The table below lists the effective hole mass and effective electron mass of 18 crystals of space group Cm, all calculated with r2SCAN+D3(BJ) in GPAW.

```
crystal,hole mass (mₑ),electron mass (mₑ)
In4Te2SeS,0.2,0.11
GaIn5Se6,0.2,0.12
Bi3SbTe3Se3,0.1,0.13
Ga2In2Te2SeS,0.3,0.14
Ga4TeSe3,0.3,0.18
GaIn3S4,0.4,0.19
AlIn7S8,0.4,0.20
Ga4Te2SeS,0.4,0.23
Ga4SeS3,0.4,0.23
BiSbS3,2.1,0.30
Sn3Se5S,0.4,0.34
InB4As2N3,0.5,0.47
AlB4As2N3,0.5,0.55
W2Se3S,0.8,0.55
Zr2HfSnS8,0.9,0.58
WMoSeS3,0.8,0.60
Be2BrCl3,3.4,0.60
Ti2Sn3Se5S5,0.9,1.00
```

No crystal in the table exceeds Ti2Sn3Se5S5 in effective electron mass, which reaches 1.00 mₑ there, and none falls below In4Te2SeS, at 0.11 mₑ. As a rule, though not a strict one, the crystals with a larger effective hole mass are also those with a larger effective electron mass.

The tendency does not always hold. For BiSbS3 the effective hole mass is 2.1 mₑ, for AlB4As2N3 it is 0.5 mₑ. The effective electron mass of BiSbS3 is 0.30 mₑ, which is smaller than the 0.55 mₑ of AlB4As2N3. Grouping by whether they contain tin, we find a mean effective electron mass of 0.64 mₑ for the 3 that do and 0.31 mₑ for those that do not.